The table below lists the density, minimum direct gap and volume per atom of 13 crystals that contain chlorine, as calculated with PBE in CP2K.

| crystal | structure | density (g/cm³) | minimum direct gap (eV) | volume per atom (Å³) |
|---|---|---|---|---|
| Na3YCl6 | R-3 | 2.22 | 5.3 | 27.7 |
| Li5BrCl4 | R-3m | 2.37 | 5.0 | 18.0 |
| CsLaCl4 | R-3m | 3.27 | 4.8 | 35.0 |
| PbCl2 | Pnma | 5.45 | 3.9 | 28.2 |
| CsKICl | R3m | 3.05 | 3.8 | 45.5 |
| CsPbICl2 | Pmmm | 4.13 | 2.9 | 43.3 |
| CsRbTiCl6 | F-43m | 2.78 | 2.2 | 31.7 |
| PtPbCl6 | R-3m | 3.72 | 1.5 | 34.3 |
| In4Br3Cl | Cmmm | 4.84 | 1.1 | 31.5 |
| CuBiCl4 | Cmmm | 4.33 | 1.0 | 26.5 |
| CsAu3SbCl | P3m1 | 6.82 | 0.9 | 35.7 |
| Li4PCl | R-3m | 1.39 | 0.8 | 18.7 |
| Ag2ICl | R-3m | 6.13 | 0.6 | 25.6 |

- The density and the volume per atom appear to vary independently of each other in this set.
- The relation used is that density is the mean atomic mass divided by the volume per atom, with the mass in u, the volume in Å³, and a factor of 1.6605 to obtain g/cm³.
- The largest volume per atom in the table is found for CsKICl, at 45.5 Å³, and the smallest volume per atom for Li5BrCl4, at 18.0 Å³.
- A mean volume per atom of 38.2 Å³ is obtained for the 5 crystals that contain caesium, and one of 26.3 Å³ for the rest.

The calculations do not decide whether all the crystals can be made, and some of them have not been made at all.